**Calculated maximum atomic spin moment, change in volume per atom, distance to the site's neighbours and density of states near the Fermi level for point defects in crystals that contain nickel**

This table holds maximum atomic spin moment, change in volume per atom, distance to the site's neighbours and density of states near the Fermi level for 9 point defects in crystals that contain nickel. The values come from PBEsol calculations in the unnamed code.

```
crystal	crystal structure	defect	max. spin moment of an atom (μB)	change in volume (%)	mean distance to neighbours (Å)	DOS within 0.4 eV of the Fermi level (states/eV per atom)
Ti4NiRu5	P4/mmm	5% Fe	2.4	-0.3	2.73	0.723
Fe2Co3Ni3	P-4m2	Au-doped, cell of 32 atoms	2.7	2.2	2.55	0.863
FeNi3	Cu3Au type	Ge-doped, cell of 32 atoms	2.9	1.0	2.50	0.944
FeCo3Ni3Ge	P4mm	Mn-doped, cell of 32 atoms	2.5	-0.2	2.46	1.070
Fe4CoNi2Pt	P4/mmm	Ga-doped, cell of 32 atoms	2.6	0.9	2.61	0.899
Sc5Co4Ni	P4/mmm	Zn-doped, cell of 40 atoms	0.5	1.2	2.73	0.594
Ni3Pt	Cmmm	4.17% Cu	0.8	0.2	2.57	1.476
Ti3Ni13	P-6m2	11.1% V	0.6	-0.5	2.48	1.072
MnNi	P4/mmm	Hg-doped, cell of 36 atoms	3.1	6.9	2.70	0.856
```

As a rule, a higher density of states near the Fermi level goes with a smaller distance to the site's neighbours in this table. One exception: Ni3Pt with 4.17% Cu has a higher density of states near the Fermi level than Ge-doped FeNi3 (1.476 states/eV per atom against 0.944 states/eV per atom), while its distance to the site's neighbours is larger (2.57 Å against 2.50 Å). The density of states near the Fermi level is highest for Ni3Pt with 4.17% Cu (1.476 states/eV per atom) and lowest for Zn-doped Sc5Co4Ni (0.594 states/eV per atom).